## Work function, surface energy and density of states near the Fermi level computed for films with (111) faces

GPAW was used to calculate the work function, surface energy and density of states near the Fermi level of 17 films with (111) faces with r2SCAN, and the results were entered in the table.

```
crystal     crystal structure    film  work function (eV)  surface energy (J/m²)  DOS within 0.2 eV of the Fermi level (states/eV per atom)
CoSi2(111)           fluorite  18.4 Å                5.24                    1.7                                                        0.5
Ge(111)                 Pm-3m   9.2 Å                4.44                    0.9                                                        0.7
TiAl3(111)         Cu3Au type   9.1 Å                4.41                    1.1                                                        0.4
Al2Cu(111)       antifluorite  16.5 Å                4.44                    1.4                                                        0.4
Al2Au(111)       antifluorite  13.9 Å                4.36                    1.2                                                        0.4
Cr(111)                   bcc   6.5 Å                4.29                    3.9                                                        1.3
Al(111)                   fcc  18.7 Å                4.12                    0.9                                                        0.4
TaRu3(111)         Cu3Au type   4.5 Å                4.69                    2.4                                                        1.1
HgPt3(111)         Cu3Au type  11.6 Å                5.18                    1.2                                                        1.0
Pd(111)                   fcc   4.5 Å                5.23                    1.5                                                        2.2
Ru2P(111)        antifluorite  12.7 Å                4.72                    1.9                                                        1.2
Rh(111)                   fcc  10.9 Å                5.13                    2.2                                                        1.5
Zr(111)                   fcc  12.9 Å                4.30                    1.6                                                        1.4
Cu3Ag(111)         Cu3Au type   8.6 Å                4.71                    1.3                                                        0.3
InPt3(111)         Cu3Au type  11.5 Å                4.88                    1.4                                                        0.8
Al3Cu(111)         Cu3Au type   9.0 Å                4.00                    0.8                                                        0.4
YGa3(111)          Cu3Au type  12.2 Å                3.90                    0.9                                                        0.3
```

- Crystals with a higher density of states near the Fermi level tended to have a higher surface energy as well.
- An exception was Ge(111): its density of states near the Fermi level of 0.7 states/eV per atom was higher than the 0.3 states/eV per atom of Cu3Ag(111), yet its surface energy, 0.9 J/m², was lower than that of Cu3Ag(111), 1.3 J/m².
- Another exception was found for Pd(111) and TaRu3(111). Although Pd(111) had the higher density of states near the Fermi level, at 2.2 states/eV per atom compared with 1.1 states/eV per atom for TaRu3(111), its surface energy (1.5 J/m²) was lower than that of TaRu3(111) (2.4 J/m²).
- The highest surface energy was calculated for Cr(111), at 3.9 J/m², and the lowest surface energy for Al3Cu(111), at 0.8 J/m².